Table of shear modulus, bulk modulus and mean nearest-neighbour distance for crystals that contain strontium

This table gives calculated values of the shear modulus, bulk modulus and mean nearest-neighbour distance for 7 crystals that contain strontium. All values come from PBE calculations run in SIESTA 5.4.2.

```
crystal       structure  shear modulus (GPa)  bulk modulus (GPa)  mean nearest-neighbour distance (Å)
Ba4Sr              I4/m                 13.8                  18                               4.1521
SrLi4Te2Br2      P4/mmm                  5.2                  18                               2.8136
Sr3Ca4La          Im-3m                 10.3                  19                               3.8381
SrCa2La          P4/mmm                 12.0                  22                               3.7834
Sr2Ca2AsPBr2     I4/mmm                 23.8                  39                               3.0281
SrC2               C2/c                 16.0                  47                               1.7803
SrTi2SnO6         Fm-3m                101.2                 177                               2.1339
```

- With 4.1521 Å, the mean nearest-neighbour distance of Ba4Sr is the largest in this table. The mean nearest-neighbour distance of SrC2, 1.7803 Å, is the smallest.
- The mean nearest-neighbour distance and the bulk modulus tend to move in opposite directions in this table, although not every pair of crystals follows the pattern.
- Not every pair fits. Take SrCa2La (mean nearest-neighbour distance 3.7834 Å, bulk modulus 22 GPa) and SrLi4Te2Br2 (mean nearest-neighbour distance 2.8136 Å, bulk modulus 18 GPa): SrCa2La has the larger mean nearest-neighbour distance, yet its bulk modulus is higher.